Computed density and volume per atom for crystals that contain carbon

We calculated the density and volume per atom of 16 crystals that contain carbon with PBE, using VASP 6.6.1, and list them in the following table. The mean atomic mass is taken from the formulas. It is not an output of the calculations.

```
crystal             density (g/cm³)  mean atomic mass (u)  volume per atom (Å³)
Li4CF (P4/mmm)                 1.53                  9.79                  10.6
B3C2 (P-6m2)                   2.09                 11.29                   9.0
Si3C4 (C2/m)                   2.11                 18.90                  14.9
CCl2 (P-3m1)                   2.21                 27.64                  20.8
Si2C (I4/mmm)                  2.65                 22.73                  14.3
ZrB4C2 (F-43m)                 3.09                 22.64                  12.2
Si5C (P-62m)                   3.27                 25.41                  12.9
SiGe2C2 (P4/mmm)               3.98                 39.47                  16.5
Ti4AlC3 (P6_3/mmc)             4.36                 31.81                  12.1
Y3C2 (Cmmm)                    4.65                 58.15                  20.8
LiLuC (P4/mmm)                 6.52                 64.64                  16.5
NdCdC (P-6m2)                  7.75                 89.55                  19.2
Be3OsC2 (Cmmm)                 8.22                 40.21                   8.1
CeC (CsCl type)                8.45                 76.07                  14.9
PtC (wurtzite)                13.07                103.55                  13.2
Os3C2 (Pm-3m)                 15.35                118.94                  12.9
```

The mean atomic mass is usually higher where the density is higher. The trend does not hold for ZrB4C2 and CCl2, among others: ZrB4C2 has the higher density of the two (3.09 g/cm³ against 2.21 g/cm³) but a lower mean atomic mass (22.64 u against 27.64 u). CCl2 is less dense than ZrB4C2 even though its atoms are heavier. The reason is that they take up more room, with a volume per atom of 20.8 Å³ against 12.2 Å³. The comparison of Be3OsC2 with LiLuC also runs against the tendency. Be3OsC2 has a higher density, 8.22 g/cm³ compared with 6.52 g/cm³, while its mean atomic mass, 40.21 u, is lower than that of LiLuC, 64.64 u. The atoms in LiLuC take up more room than those in Be3OsC2, at 16.5 Å³ per atom against 8.1 Å³. That is why LiLuC is the less dense crystal despite its heavier atoms. Li4CF sits at the bottom of the density range with 1.53 g/cm³, and Os3C2 at the top with 15.35 g/cm³.